## Point defects in crystals that contain oxygen and their maximum atomic spin moment and density of states near the Fermi level

Here we collect 13 point defects in crystals that contain oxygen. For each one the table gives the maximum atomic spin moment and density of states near the Fermi level, calculated with LDA using SIESTA 5.4.2. Structure relaxation was done beforehand, using PBE.

| crystal | crystal structure | defect | max. spin moment of an atom (μB) | DOS within 0.4 eV of the Fermi level (states/eV per atom) |
|---|---|---|---|---|
| MoO2 | P4_2/mnm | O vacancy, cell of 23 atoms | 1.131 | 0.669 |
| GeFe2O4 | spinel | Ag-doped, cell of 28 atoms | 3.726 | 0.612 |
| BaSrRu2O6 | Amm2 | N-doped, cell of 30 atoms | 0.001 | 0.557 |
| LiTi2O4 | spinel | Fe-doped, cell of 28 atoms | 3.325 | 0.525 |
| TiIr2RuO8 | Pmmm | Ru-on-Ir antisite (site 2 of 2), cell of 24 atoms | 0.001 | 0.515 |
| Ba2TiRuO6 | P4/mmm | Bi-doped, cell of 40 atoms | 0.199 | 0.495 |
| V2In2S3O3 | C2 | 16.7% Cl | 1.913 | 0.479 |
| Ti3WO8 | Cmmm | Cl-doped, cell of 24 atoms | 0.002 | 0.443 |
| Na2IrO3 | C2/m | 25% Bi | 0.540 | 0.412 |
| Sr2MgReO6 | Fm-3m | S-doped, cell of 40 atoms | 0.003 | 0.365 |
| InAg3O2 | R-3m | Ni-doped, cell of 24 atoms | 0.600 | 0.245 |
| Ti2VWO8 | Cmm2 | Ti vacancy (site 1 of 2), cell of 23 atoms | 1.289 | 0.240 |
| TiVO4 | Pc | Ti vacancy, cell of 35 atoms | 0.729 | 0.222 |

- The O vacancy in MoO2 comes out on top in density of states near the Fermi level, at 0.669 states/eV per atom, while the Ti vacancy in TiVO4 sits at the bottom with 0.222 states/eV per atom.
- Sorting by maximum atomic spin moment does not bring any clear order into density of states near the Fermi level for this set.
- The mean density of states near the Fermi level is 0.314 states/eV per atom for the 3 crystals that contain vanadium and 0.484 states/eV per atom for all others.